**Crystals that contain nitrogen: density and volume per atom**

The following 8 crystals that contain nitrogen were calculated with MACE-MPA-0 in MACE, and the table gives their density and volume per atom. Mean atomic masses in the table are derived from the formulae, not from the calculations.

| crystal | mean atomic mass (u) | density (g/cm³) | volume per atom (Å³) |
|---|---|---|---|
| Hf3NbN4 (R-3m) | 85.55 | 12.345 | 11.508 |
| ZrHf3C2N2 (Pm) | 84.84 | 11.631 | 12.113 |
| WMo7N8 (P2/m) | 60.47 | 10.112 | 9.930 |
| Zr2HfN3 (Immm) | 67.16 | 9.259 | 12.045 |
| Hf3Sn3N8 (Imm2) | 71.69 | 8.917 | 13.350 |
| NbMoN2 (P-6m2) | 54.22 | 8.547 | 10.533 |
| B2AsN (P3m1) | 27.64 | 4.557 | 10.071 |
| Al5Ga3N8 (Cm) | 28.51 | 4.280 | 11.059 |

There is a tendency for the volume per atom to be larger in crystals whose mean atomic mass is higher, with some exceptions. A counterexample is Hf3NbN4 against Hf3Sn3N8: its mean atomic mass is higher (85.55 u against 71.69 u), but its volume per atom of 11.508 Å³ is smaller than the 13.350 Å³ of Hf3Sn3N8. Of the crystals listed, Hf3Sn3N8 has the largest volume per atom, at 13.350 Å³, and WMo7N8 the smallest, at 9.930 Å³.